# Elemental crystals and their density and mean nearest-neighbour distance

We calculated the density and mean nearest-neighbour distance of 11 elemental crystals with HSE06, using the unnamed plane-wave code, and the results are listed below.

| crystal | structure | density (g/cm³) | mean nearest-neighbour distance (Å) |
|---|---|---|---|
| Pd | hcp | 11.8 | 2.73 |
| Pb | I4_1/amd | 10.8 | 3.20 |
| Mo | bcc | 10.3 | 2.72 |
| Pt | R-3m | 21.3 | 2.72 |
| Ge | diamond | 5.3 | 2.46 |
| Si | diamond | 2.3 | 2.36 |
| Ru | hcp | 12.7 | 2.62 |
| Pt | hcp | 21.2 | 2.72 |
| W | bcc | 19.3 | 2.74 |
| Sn | I4_1/amd | 7.2 | 3.03 |
| In | I4/mmm | 7.2 | 3.26 |

Among these crystals, Pt (R-3m) has the highest density (21.3 g/cm³) and Si the lowest (2.3 g/cm³). Sorting by density does not bring any clear order into mean nearest-neighbour distance for this set.